**The mean nearest-neighbour distance, density and degree of spin polarisation near the Fermi level of crystals that contain nickel**

Calculations with PBEsol in Quantum ESPRESSO 7.5 supplied the mean nearest-neighbour distance, density and degree of spin polarisation near the Fermi level for the 19 crystals that contain nickel listed here.

| crystal | mean nearest-neighbour distance (Å) | density (g/cm³) | degree of spin polarisation (%) |
|---|---|---|---|
| Ni3Pd (P6_3/mmc) | 2.4809 | 10.1 | 83 |
| Mn2NiPdSb2 (R3m) | 2.5331 | 8.1 | 79 |
| Ni2Pt (CdI2 type) | 2.4849 | 14.1 | 76 |
| Fe3Co2Ni (P-3m1) | 2.4155 | 8.7 | 75 |
| CoNi2Cu (P2/m) | 2.4421 | 9.4 | 73 |
| CoNi (R-3m) | 2.4426 | 9.4 | 72 |
| Fe3Ni2 (R-3m) | 2.3978 | 8.6 | 70 |
| Co2Ni (Cm) | 2.4352 | 9.4 | 68 |
| FeNi3 (Pmmm) | 2.4487 | 9.1 | 68 |
| AlCoNiPt (Pmmm) | 2.5659 | 11.5 | 65 |
| CoNiSi (half-Heusler) | 2.2938 | 6.5 | 65 |
| NiPdPt (P3m1) | 2.5743 | 14.7 | 62 |
| NiAgO2 (P6_3/mmc) | 1.9711 | 7.4 | 55 |
| MnFeNi5Pd (P4/mmm) | 2.4674 | 9.3 | 38 |
| Fe4Ni3 (I4mm) | 2.4469 | 8.7 | 34 |
| CoNi2Ru (P-6m2) | 2.4742 | 10.2 | 34 |
| Mn2Ni3Pt3 (P4mm) | 2.5365 | 14.2 | 15 |
| MnFeNi2 (F-43m) | 2.4347 | 8.5 | 10 |
| Al3CoNiRh (P3m1) | 2.4741 | 6.9 | 3 |

Among these crystals, Ni3Pd has the highest degree of spin polarisation near the Fermi level, at 83 %, and Al3CoNiRh the lowest, at 3 %. No consistent connection between degree of spin polarisation near the Fermi level and density can be read from these values. Ni2Pt and Fe3Co2Ni have nearly the same degree of spin polarisation near the Fermi level, 76 % and 75 %, but clearly different densities: 14.1 g/cm³ and 8.7 g/cm³.